For 12 crystals that contain nitrogen I computed the formation energy, mean nearest-neighbour distance and density with r2SCAN. The calculations were carried out in VASP, and the table summarizes the results. Unlike the other columns, the mean atomic mass is not a result of the calculations but is fixed by the formula. Whether all of these crystals can be prepared is not addressed by calculations of this type, and several of them have so far been proposed only on paper.

| crystal | structure | formation energy (eV/atom) | mean nearest-neighbour distance (Å) | mean atomic mass (u) | density (g/cm³) |
|---|---|---|---|---|---|
| WN | zinc blende | 0.161 | 2.012 | 98.92 | 13.094 |
| Ga4B2Sb3N3 | Cm | 0.059 | 2.007 | 58.98 | 5.794 |
| Al4P3N | Pm-3m | -0.254 | 2.424 | 26.86 | 3.131 |
| B3P2N | Cmc2_1 | -0.366 | 1.776 | 18.06 | 3.098 |
| KCSN | Pbcm | -0.579 | 1.737 | 24.29 | 1.932 |
| MgMoN2 | P3m1 | -0.706 | 2.115 | 37.07 | 6.216 |
| TaNb2Cr3N6 | P31m | -0.750 | 1.938 | 50.57 | 7.034 |
| Y3InN4 | C2/c | -1.501 | 2.397 | 54.70 | 6.399 |
| Zr3HfC2N2 | Pmm2 | -1.592 | 2.274 | 63.02 | 8.416 |
| Hf3Ta2N5 | C2/m | -1.613 | 2.207 | 96.74 | 14.366 |
| Hf2Ti3N5 | I4/mmm | -1.968 | 2.139 | 57.06 | 9.069 |
| LaHfNO2 | Pmma | -3.099 | 2.149 | 72.68 | 8.622 |

As a rule, though not without exception, a crystal with a higher density also has a higher mean atomic mass here. I find a departure from this tendency in TaNb2Cr3N6 and Ga4B2Sb3N3. The density is 7.034 g/cm³ for TaNb2Cr3N6 and 5.794 g/cm³ for Ga4B2Sb3N3, so it is higher for TaNb2Cr3N6, yet the mean atomic mass of TaNb2Cr3N6, 50.57 u, is lower than the 58.98 u of Ga4B2Sb3N3. That Ga4B2Sb3N3 is less dense than TaNb2Cr3N6 even though its atoms are heavier is explained by the space they occupy, 16.90 Å³ per atom compared with 11.94 Å³ for TaNb2Cr3N6. The mean density is 10.118 g/cm³ among the 4 crystals that contain hafnium and 5.837 g/cm³ among those that do not.